# Calculated gap between filled and empty levels and maximum shift of a host atom of point defects in crystals that contain phosphorus

Using r2SCAN in the unnamed plane-wave code, I worked out the gap between filled and empty levels and maximum shift of a host atom for 6 point defects in crystals that contain phosphorus, and these calculated values make up the table below.

| crystal | crystal structure | defect | gap between filled and empty levels (eV) | max. shift of a host atom (Å) |
|---|---|---|---|---|
| Ga3In2P3S3 | Pmm2 | P vacancy (next to 4 Ga), cell of 32 atoms | 0.00 | 0.55 |
| ZnSnAsP | Cc | O interstitial, cell of 33 atoms | 0.82 | 0.54 |
| AlGa2In2P5 | Cm | P vacancy (next to 2 Ga and 2 In), cell of 29 atoms | 0.00 | 0.48 |
| AlGa2In3P6 | P31m | In interstitial, cell of 37 atoms | 0.00 | 0.23 |
| Al2In2AsP3 | Pmm2 | In-on-Al antisite (next to 4 P), cell of 32 atoms | 1.73 | 0.15 |
| Al2InAs2P | P3m1 | P-on-As antisite (next to 3 Al and 1 In), cell of 54 atoms | 1.82 | 0.06 |

The 3 crystals that contain gallium have a mean gap between filled and empty levels of 0.00 eV, whereas the others have a mean of 1.46 eV. The data suggest that the maximum shift of a host atom tends to decrease as the gap between filled and empty levels increases, even if not every crystal follows this. The O interstitial in ZnSnAsP and the In interstitial in AlGa2In3P6 are a case where the tendency fails, since the O interstitial in ZnSnAsP has the larger gap between filled and empty levels (0.82 eV compared with 0.00 eV) but a maximum shift of a host atom that is larger (0.54 Å compared with 0.23 Å).